Calculated shear modulus, elastic constant C33, bulk modulus and Poisson's ratio for crystals of space group P4mm that contain tungsten

This table holds calculated shear modulus, elastic constant C33, bulk modulus and Poisson's ratio for 7 crystals of space group P4mm that contain tungsten. The method was PET-OMat-S, and the program UPET 0.3.1.

| crystal | shear modulus (GPa) | C33 (GPa) | bulk modulus (GPa) | Poisson's ratio |
|---|---|---|---|---|
| TiTaW2 | 58 | 243.36 | 198 | 0.3668 |
| TaNbW2 | 70 | 318.09 | 228 | 0.3598 |
| NbW2Mo | 102 | 420.29 | 252 | 0.3220 |
| TiAlWMo | 78 | 212.47 | 173 | 0.3031 |
| HfCrW2N2 | 145 | 466.08 | 289 | 0.2847 |
| NbCrW2P2 | 121 | 361.40 | 201 | 0.2500 |
| VWSi3Ge | 136 | 363.76 | 179 | 0.1968 |

In general, the Poisson's ratio is lower where the shear modulus is higher. Compared with TiAlWMo, NbW2Mo has a higher shear modulus, 102 GPa against 78 GPa. Its Poisson's ratio, however, is higher: 0.3220 against 0.3031. Of all entries, TiTaW2 has the highest Poisson's ratio (0.3668) and VWSi3Ge the lowest (0.1968).